## Formation energy, volume per atom and density for a set of crystals of three elements

The following table collects the calculated formation energy, volume per atom and density of 15 crystals of three elements. The calculations were carried out in SIESTA 5.4.2 at the PBEsol level. Mean atomic masses are included for reference. They are fixed by the formula and are not calculated quantities.

```
crystal               formation energy (eV/atom)  mean atomic mass (u)  volume per atom (Å³)  density (g/cm³)
V2PC (P6_3/mmc)                           -0.817                    36                10.897              5.5
InCuSe2 (Amm2)                            -0.310                    84                24.950              5.6
ScGaN2 (P4/mmm)                           -1.258                    36                10.528              5.6
ZnGeO3 (R-3)                              -1.626                    37                10.050              6.1
Cr3Co2O5 (R-3m)                           -1.137                    35                 9.414              6.2
GeSnO4 (Cmmm)                             -1.729                    43                10.998              6.4
TiAlCo2 (P4/mmm)                          -0.556                    48                12.071              6.6
CdHg4S5 (I-4m2)                           -0.307                   108                25.743              6.9
Ni7PtSi8 (Cm)                             -0.592                    52                12.275              7.0
Ga2PbH2 (P-3m1)                            0.138                    70                15.242              7.6
Nb4NiSi (P4/mcc)                          -0.401                    76                15.690              8.1
Hf3Ti2Si3 (P6_3/mcm)                      -0.908                    89                16.699              8.9
Zn3Ni2Cu (P4/mmm)                         -0.244                    63                11.689              8.9
In7Au4Pd (P-43m)                          -0.146                   142                22.877             10.3
TaNb2N3 (Cmmm)                            -1.361                    68                10.573             10.7
```

Crystals with a larger volume per atom tend to have a higher formation energy as well. A counterexample is provided by Hf3Ti2Si3 and Zn3Ni2Cu. The volume per atom is 16.699 Å³ for Hf3Ti2Si3 and 11.689 Å³ for Zn3Ni2Cu, so that of Hf3Ti2Si3 is larger. The formation energy is -0.908 eV/atom for Hf3Ti2Si3 and -0.244 eV/atom for Zn3Ni2Cu, so that of Hf3Ti2Si3 is lower.

A further exception is InCuSe2, whose volume per atom of 24.950 Å³ is larger than the 15.242 Å³ of Ga2PbH2, while its formation energy of -0.310 eV/atom is lower than that of Ga2PbH2 (0.138 eV/atom). The formation energy ranges from -1.729 eV/atom for GeSnO4 to 0.138 eV/atom for Ga2PbH2.